The table below lists the minimum direct gap, mean nearest-neighbour distance, electron affinity and surface energy of 11 films with (11-20) faces. I calculated all values with PBEsol in VASP.

```
crystal              crystal structure   film  minimum direct gap (eV)  mean nearest-neighbour distance (Å)  electron affinity (eV)  surface energy (J/m²)
AlGaO3(11-20)                      R3c  7.3 Å                    2.257                                1.846                     4.8                  1.790
CaHfO2F2(11-20)                    R3m  5.5 Å                    4.593                                2.046                     2.6                  0.744
AlGa4Sb5(11-20)                    R3m  8.7 Å                    0.990                                2.644                     4.1                  0.566
Al2GaSb3(11-20)                   P3m1  4.4 Å                    1.343                                2.617                     3.8                  0.515
GaInAsN(11-20)                    P3m1  3.7 Å                    1.835                                2.030                     3.6                  0.504
Ga2In3Sb2As3(11-20)                R3m  4.3 Å                    1.482                                2.545                     3.7                  0.406
SrPbF4(11-20)                     R-3m  4.1 Å                    5.292                                2.326                     1.4                  0.343
Cd2SeS(11-20)                      R3m  4.2 Å                    2.000                                2.484                     3.8                  0.311
HgPbTeS(11-20)                     R3m  9.6 Å                    1.170                                2.650                     4.0                  0.210
Pb2SeS(11-20)                     P3m1  5.0 Å                    1.767                                2.734                     2.8                  0.191
HgCdTe2(11-20)                     R3m  4.6 Å                    1.600                                2.743                     3.6                  0.189
```

The minimum direct gap ranges from 0.990 eV for AlGa4Sb5(11-20) to 5.292 eV for SrPbF4(11-20). A larger minimum direct gap usually goes with a smaller mean nearest-neighbour distance here. The tendency does not hold for Pb2SeS(11-20) and Al2GaSb3(11-20). The minimum direct gap of Pb2SeS(11-20) is 1.767 eV and that of Al2GaSb3(11-20) is 1.343 eV, but the mean nearest-neighbour distance of Pb2SeS(11-20), 2.734 Å, is larger than the 2.617 Å of Al2GaSb3(11-20). Averaged over the 3 crystals that contain antimony, the minimum direct gap is 1.272 eV, compared with 2.564 eV for the remaining crystals.